## Crystals that contain nitrogen: minimum direct gaps

Here are calculated minimum direct gaps for 17 crystals that contain nitrogen. The calculations were done with TPSS in VASP 6.6.1. All structures come from an earlier relaxation with PBEsol. Mean atomic masses are not from the calculations but from the formulas.

\begin{tabular}{lrr}
\hline
crystal & mean atomic mass (u) & minimum direct gap (eV) \\
\hline
Sc4AlInN6 (Cm) & 34 & 1.4 \\
Ge3N4 (P6\_3/m) & 39 & 2.2 \\
Y2ScGaN4 (R-3m) & 44 & 1.4 \\
Y2ScAlN4 (R-3m) & 38 & 1.3 \\
AlN (wurtzite) & 20 & 4.2 \\
Y2ScInN4 (R-3m) & 49 & 1.5 \\
ScAlN2 (C2/m) & 25 & 1.3 \\
MgZnSi2N4 (Pc) & 25 & 4.0 \\
ScInN2 (R-3m) & 47 & 2.6 \\
Sc2GaN3 (I4/mmm) & 34 & 0.5 \\
B3PN2 (Cm) & 15 & 1.6 \\
Sc5InN6 (P2/m) & 35 & 0.5 \\
Sc3InN4 (R-3m) & 38 & 1.7 \\
AlIn2N3 (P-3m1) & 50 & 1.2 \\
ScGaIn2N4 (R3m) & 50 & 1.3 \\
Sc4GaInN6 (Cm) & 37 & 1.4 \\
AlGa2N3 (P6\_3mc) & 35 & 2.5 \\
\hline
\end{tabular}

Y2ScAlN4 1.3 eV, Y2ScGaN4 1.4 eV, Y2ScInN4 1.5 eV: replacing one element by heavier members of its group raises the minimum direct gap at every step. Knowing the minimum direct gap of a crystal here tells you little about its mean atomic mass. For the crystals that contain scandium, 11 in all, the minimum direct gap averages 1.4 eV. For the remaining ones it averages 2.6 eV. I can't tell from these calculations whether all of the crystals can be made. Some of them have so far only been described on paper.